Crystals that contain oxygen and their maximum zone-centre phonon frequency without LO shift, mean nearest-neighbour distance and minimum optical phonon frequency

The numbers below are calculated, not measured. They give maximum zone-centre phonon frequency without LO shift, mean nearest-neighbour distance and minimum optical phonon frequency for 14 crystals that contain oxygen, from PBEsol runs in VASP 6.6.1.

```
crystal,structure,"max. phonon at Γ, no LO shift (cm⁻¹)",mean nearest-neighbour distance (Å),min. optical phonon at Γ (cm⁻¹)
ZrTiSn2O6,P4/mmm,757,2.13,-216.75
ZrTiO4,P-4m2,675,1.99,-144.93
ScAlCu2O4,P2/m,719,1.87,56.09
NaTaO2,P6_3/mmc,659,2.19,58.03
HfSi2GeO8,C2/m,862,1.83,80.74
HfGe3O8,Cmmm,827,1.92,81.62
CsNbO3,P4mm,857,2.10,88.65
RbScO2,R-3m,512,2.32,92.60
Ga2O3,C2/c,757,1.86,107.90
Li2MoGeO6,R-3,858,1.91,110.98
Al3InO6,C2/m,853,1.83,125.19
KCrO2,R-3m,537,2.17,138.26
NaCdO2,P4/mmm,449,2.24,140.13
CaSnB2O6,R-3,1222,1.55,164.00
```

Mean nearest-neighbour distance and maximum zone-centre phonon frequency without LO shift tend to go opposite ways. Where the mean nearest-neighbour distance is larger, the maximum zone-centre phonon frequency without LO shift is usually lower. Compare CsNbO3 with ScAlCu2O4. CsNbO3 has a larger mean nearest-neighbour distance (2.10 Å against 1.87 Å). Its maximum zone-centre phonon frequency without LO shift, though, is higher: 857 cm⁻¹ against 719 cm⁻¹. There is a further exception in ZrTiSn2O6 and ZrTiO4. ZrTiSn2O6 has the larger mean nearest-neighbour distance (2.13 Å against 1.99 Å), but its maximum zone-centre phonon frequency without LO shift of 757 cm⁻¹ is higher than the 675 cm⁻¹ of ZrTiO4. CaSnB2O6 has the smallest mean nearest-neighbour distance here, 1.55 Å. At the other end is RbScO2, with 2.32 Å.

A minus sign in the phonon table marks an imaginary frequency. Where you see one, the structure is not stable as given.